**Crystals of space group Imm2 that contain selenium: formation energy and volume per atom**

The table lists the formation energy and volume per atom of 9 crystals of space group Imm2 that contain selenium, calculated with PET-MAD-S 1.6 in UPET 0.3.1. The mean atomic mass is fixed by the formula and does not depend on the calculations.

| crystal | mean atomic mass (u) | formation energy (eV/atom) | volume per atom (Å³) |
|---|---|---|---|
| Zn2HgTe2Se | 111 | -0.503 | 28.7 |
| ZnCd4Se5 | 91 | -0.779 | 27.5 |
| Na2Bi2Se3S | 92 | -0.836 | 25.7 |
| Zn5SeS4 | 53 | -0.989 | 20.2 |
| Sc2GeTe3Se | 89 | -1.033 | 28.2 |
| MgZn2SeS2 | 50 | -1.162 | 21.6 |
| Ti2SeS | 52 | -1.468 | 16.0 |
| Hf2SeS | 117 | -1.472 | 18.1 |
| Zr2SeS | 73 | -1.714 | 19.2 |

As a tendency, a larger volume per atom goes with a higher formation energy. Compare Sc2GeTe3Se with Na2Bi2Se3S: the volume per atom is 28.2 Å³ against 25.7 Å³, so larger for Sc2GeTe3Se, while the formation energy of Sc2GeTe3Se is lower, -1.033 eV/atom against -0.836 eV/atom.

Compare Zn2HgTe2Se and Sc2GeTe3Se: close in volume per atom (28.7 Å³, 28.2 Å³), they are well apart in formation energy (-0.503 eV/atom, -1.033 eV/atom). Values of formation energy range from -1.714 eV/atom for Zr2SeS to -0.503 eV/atom for Zn2HgTe2Se.